In this exercise we examine 8 crystals of space group P4/mmm. The table reports their mean nearest-neighbour distance, birefringence, transverse speed of sound and Young's modulus, each calculated with PBEsol as implemented in VASP.

```
crystal    mean nearest-neighbour distance (Å)  birefringence, extraordinary less ordinary index  transverse speed of sound (km/s)  Young's modulus (GPa)
SnPbF4                                  2.5201                                              0.00                             1.854                     63
ZrTiPb2O6                               2.1489                                              0.00                             3.300                    230
SrCaSn2O6                               2.1877                                              0.00                             3.901                    223
K2HF                                    2.7046                                             −0.01                             2.671                     36
Li2ClF                                  2.2966                                             −0.04                             3.643                     73
BaSrF4                                  2.5535                                              0.00                             2.504                     77
BaSrO2                                  2.6770                                              0.00                             2.857                    117
CaHf2PbO6                               2.2085                                             −0.02                             3.131                    217
```

The Young's modulus is highest for ZrTiPb2O6, which reaches 230 GPa, and lowest for K2HF, which has 36 GPa. On the whole, crystals with a higher Young's modulus have a smaller mean nearest-neighbour distance.

The tendency does not hold in every case. Compare BaSrO2 and SnPbF4: the former has the higher Young's modulus (117 GPa against 63 GPa), but its mean nearest-neighbour distance is larger (2.6770 Å against 2.5201 Å). The 4 crystals that contain oxygen have a mean Young's modulus of 197 GPa, the others one of 62 GPa.